### Computed change in volume per atom and distance to the site's neighbours of selected molybdenum-doped crystals

For 11 molybdenum-doped crystals, the change in volume per atom and distance to the site's neighbours were calculated with EAM using LAMMPS, and the results are given below.

```
crystal    crystal structure                      defect  change in volume (%)  mean distance to neighbours (Å)
Ta                       bcc  Mo-doped, cell of 32 atoms                  -0.5                             2.87
ZrNi5                  F-43m  Mo-doped, cell of 24 atoms                  -0.4                             2.75
Ti                       hcp  Mo-doped, cell of 36 atoms                  -0.2                             2.92
W                        bcc  Mo-doped, cell of 32 atoms                   0.0                             2.74
Fe                       bcc  Mo-doped, cell of 32 atoms                   0.8                             2.53
FeNi3                 I4/mmm  Mo-doped, cell of 32 atoms                   0.9                             2.54
Fe2Co3Ni3              P-4m2  Mo-doped, cell of 32 atoms                   1.0                             2.56
Ni                       fcc  Mo-doped, cell of 27 atoms                   1.2                             2.52
Cu                       fcc  Mo-doped, cell of 27 atoms                   1.4                             2.59
ZrFe2            cubic Laves  Mo-doped, cell of 24 atoms                   2.0                             2.49
TaCo2            cubic Laves  Mo-doped, cell of 24 atoms                   2.3                             2.47
```

Crystals with a larger distance to the site's neighbours mostly have a smaller change in volume per atom. Mo-doped Cu and Mo-doped Fe break the pattern. The distance to the site's neighbours is 2.59 Å for Mo-doped Cu and 2.53 Å for Mo-doped Fe, yet the change in volume per atom of Mo-doped Cu, 1.4 %, is larger than the 0.8 % of Mo-doped Fe. Among these crystals, the change in volume per atom is largest for Mo-doped TaCo2 (2.3 %) and smallest for Mo-doped Ta (-0.5 %).